Below are calculated values of longitudinal speed of sound, volume per atom and band gap for 11 crystals of three elements. All calculations used PBE+D3(BJ) in CP2K.

\begin{tabular}{lrrrr}
\hline
crystal & structure & longitudinal speed of sound (km/s) & volume per atom (Å³) & band gap (eV) \\
\hline
MgSnO3 & R-3 & 6.7 & 11.7 & 2.39 \\
KBiO3 & cubic perovskite & 5.3 & 15.8 & 0.00 \\
BaAlSi & P-6m2 & 5.2 & 27.0 & 0.00 \\
BaCdO2 & P4/mmm & 4.6 & 18.1 & 0.00 \\
SrAgAs & P6\_3/mmc & 4.1 & 24.4 & 0.00 \\
CdSnAs2 & R-3m & 4.0 & 22.8 & 0.00 \\
Bi2TeO2 & I4/mmm & 3.7 & 20.4 & 0.00 \\
Ca2LiTl & Heusler & 3.7 & 27.5 & 0.00 \\
Cd4TeSe3 & P-43m & 3.4 & 30.5 & 0.48 \\
LiAgTe & half-Heusler & 3.3 & 23.0 & 0.80 \\
Cd2AsCl & R3m & 2.9 & 29.5 & 0.00 \\
\hline
\end{tabular}

The longitudinal speed of sound is highest for MgSnO3, at 6.7 km/s, and lowest for Cd2AsCl, at 2.9 km/s. Sorting by volume per atom shows a tendency: a larger volume per atom is usually paired with a lower longitudinal speed of sound. The tendency does not hold for BaAlSi and Bi2TeO2. Although BaAlSi has the larger volume per atom, 27.0 Å³ against 20.4 Å³, its longitudinal speed of sound of 5.2 km/s is higher than the 3.7 km/s of Bi2TeO2.